Below are 10 crystals of space group R3m that contain germanium with their elastic constant C12 and shear modulus. All values were calculated with SevenNet-l3i5 using SevenNet.

| crystal | C12 (GPa) | shear modulus (GPa) |
|---|---|---|
| Ge4Sn5Pb | 35.1 | 9.6 |
| GePb2C | 32.3 | 10.3 |
| HgGeSnO | 32.5 | 11.3 |
| SiGePbC | 68.9 | 18.5 |
| BeGeAs2 | 52.8 | 29.4 |
| Si3Ge7 | 49.7 | 34.0 |
| Si11Ge3 | 59.3 | 43.6 |
| ZnGeN2 | 125.2 | 72.8 |
| GeSiC2 | 126.2 | 123.3 |
| Si7GeC8 | 143.7 | 124.9 |

There is a general tendency here: the elastic constant C12 is mostly higher where the shear modulus is higher. Si3Ge7 and SiGePbC go against the trend. With 34.0 GPa against 18.5 GPa, Si3Ge7 has the higher shear modulus, yet its elastic constant C12 of 49.7 GPa is lower than the 68.9 GPa of SiGePbC. Among these, Si7GeC8 has the highest shear modulus (124.9 GPa) and Ge4Sn5Pb has the lowest shear modulus (9.6 GPa). For the 3 crystals that contain lead, the mean shear modulus comes to 12.8 GPa. The remaining crystals average 62.8 GPa.